### Calculated lattice parameter a, density and minimum direct gap for crystals with the half-Heusler structure that contain antimony

For 6 crystals with the half-Heusler structure that contain antimony we calculated the lattice parameter a, density and minimum direct gap with SCAN, using GPAW, and the results are collected in the following table.

| crystal | a (Å) | density (g/cm³) | minimum direct gap (eV) |
|---|---|---|---|
| YNiSb | 6.287 | 7.198 | 1.352 |
| HfIrSb | 6.235 | 13.494 | 1.228 |
| ZrIrSb | 6.273 | 10.902 | 1.903 |
| TiCoSb | 5.818 | 7.710 | 2.007 |
| TiIrSb | 6.084 | 10.673 | 1.982 |
| NaSrSb | 7.618 | 3.492 | 2.047 |

NaSrSb has the largest minimum direct gap here, 2.047 eV, while HfIrSb has the smallest minimum direct gap, 1.228 eV. As a rule of thumb for this table, the minimum direct gap is smaller in crystals whose density is higher. The tendency does not hold everywhere. Compare TiIrSb and YNiSb: the density is 10.673 g/cm³ for TiIrSb and 7.198 g/cm³ for YNiSb, while the minimum direct gap is 1.982 eV for TiIrSb and 1.352 eV for YNiSb, so the minimum direct gap of TiIrSb is larger. The series TiIrSb 1.982 eV, ZrIrSb 1.903 eV, HfIrSb 1.228 eV swaps one element for the next one down its group, and each step lowers the minimum direct gap.